## Computed band gaps of crystals that contain oxygen

The following table gives calculated band gaps for 14 crystals that contain oxygen. The calculations used WC as implemented in GPAW 26.7.0. A relaxation with r2SCAN preceded these calculations and supplied the crystal structures. The column for mean atomic mass reflects only the formula of each crystal, not any calculated property.

| crystal | structure | band gap (eV) | mean atomic mass (u) |
|---|---|---|---|
| BaSrHf2O6 | P4/mmm | 3.59 | 67.8 |
| TiBiO3 | R-3c | 0.00 | 61.0 |
| Ca2NbO4 | I4/mmm | 0.00 | 33.9 |
| Ta3MoO6 | R3 | 0.00 | 73.5 |
| BaZr2PbO6 | Pmm2 | 3.30 | 62.3 |
| SiGeSn2O8 | Pmmm | 0.87 | 38.8 |
| BaMoO3 | cubic perovskite | 0.00 | 56.3 |
| LaYTaNbO8 | P2 | 3.52 | 52.5 |
| ScBiO3 | R3c | 3.07 | 60.4 |
| NaRhO2 | R-3m | 1.22 | 39.5 |
| CuO | Cmce | 0.00 | 39.8 |
| V2O5 | Pmmn | 1.65 | 26.0 |
| Mg2ZnCdTeSO2 | Pm | 0.00 | 52.3 |
| SrTi2PbO6 | P4/mmm | 1.89 | 48.7 |

In these crystals, the band gap and the mean atomic mass do not appear to be related in any clear way.